### Computed density, mean nearest-neighbour distance, formation energy and minimum direct gap for crystals of space group C2

For 14 crystals of space group C2, the table lists density, mean nearest-neighbour distance, formation energy and minimum direct gap. These are calculated values, obtained with LDA in VASP 6.6.1.

```
crystal     density (g/cm³)  mean nearest-neighbour distance (Å)  formation energy (eV/atom)  minimum direct gap (eV)
Si2CO6                3.013                               1.4789                     -2.5073                     6.44
Si2GeO6               3.316                               1.6311                     -2.7350                     4.91
Si3GeO8               2.841                               1.6264                     -2.8256                     4.81
Li2TaNbO6             5.587                               1.9700                     -2.9352                     3.67
Si3SnO8               3.190                               1.6452                     -2.7372                     3.48
TaGaO4                5.675                               1.8178                     -2.6063                     3.37
SnSiO4                3.373                               1.6901                     -2.3192                     2.99
MgGe2SnO7             5.000                               1.8171                     -2.1940                     2.73
ZnGe2SnO7             5.513                               1.8118                     -1.9015                     2.19
Li2S3N2O3             2.472                               1.5323                     -0.7091                     0.93
In2Au2Se3S            7.650                               2.4535                     -0.2920                     0.70
Ga2Cu2Se3S            5.537                               2.2964                     -0.5154                     0.39
In4SeS5               5.268                               2.5441                     -0.6297                     0.34
ScSbTe3               6.424                               2.8692                     -0.5385                     0.25
```

Broadly, the higher the formation energy, the smaller the minimum direct gap, though the rule is not strict. Si2CO6 goes against this: its formation energy is higher than that of Li2TaNbO6 (-2.5073 eV/atom against -2.9352 eV/atom), yet its minimum direct gap is larger (6.44 eV against 3.67 eV). The same happens with In2Au2Se3S and In4SeS5. In2Au2Se3S has the higher formation energy, at -0.2920 eV/atom compared with -0.6297 eV/atom, and yet its minimum direct gap is larger, at 0.70 eV compared with 0.34 eV for In4SeS5. Si2CO6 has the largest minimum direct gap in the table, at 6.44 eV, and ScSbTe3 the smallest, at 0.25 eV. Split the table into the 10 crystals that contain oxygen and the rest, and the mean minimum direct gap is 3.55 eV in the first group and 0.42 eV in the second.